### Calculated minimum direct gap and mean nearest-neighbour distance for crystals that contain germanium

Calculated minimum direct gap and mean nearest-neighbour distance for 7 crystals that contain germanium. Method r2SCAN, program unnamed. The mean atomic mass needs no calculation and is given from the formula.

| crystal | structure | minimum direct gap (eV) | mean nearest-neighbour distance (Å) | mean atomic mass (u) |
|---|---|---|---|---|
| Ca3GeS | Imma | 0.912 | 2.774 | 45 |
| GeTe | wurtzite | 1.313 | 2.762 | 100 |
| Ag2HgGeSe2S2 | Fmm2 | 0.217 | 2.397 | 89 |
| ZnCdGe2O6 | R3 | 2.839 | 1.923 | 42 |
| HfSiGe2O8 | Pmmm | 2.221 | 1.869 | 40 |
| LiGe2N3 | Cmc2_1 | 3.482 | 1.862 | 32 |
| SiGeO4 | I4_1md | 4.017 | 1.783 | 27 |

Crystals with a larger mean nearest-neighbour distance mostly have a higher mean atomic mass as well. Counterexample: mean nearest-neighbour distance of Ca3GeS is larger than that of GeTe (2.774 Å, 2.762 Å), yet the mean atomic mass of Ca3GeS is lower (45 u, 100 u). Ca3GeS has the largest mean nearest-neighbour distance in the table, 2.774 Å. SiGeO4 has the smallest, 1.783 Å. Similar mean nearest-neighbour distance, different mean atomic mass: Ca3GeS (2.774 Å, 45 u) and GeTe (2.762 Å, 100 u).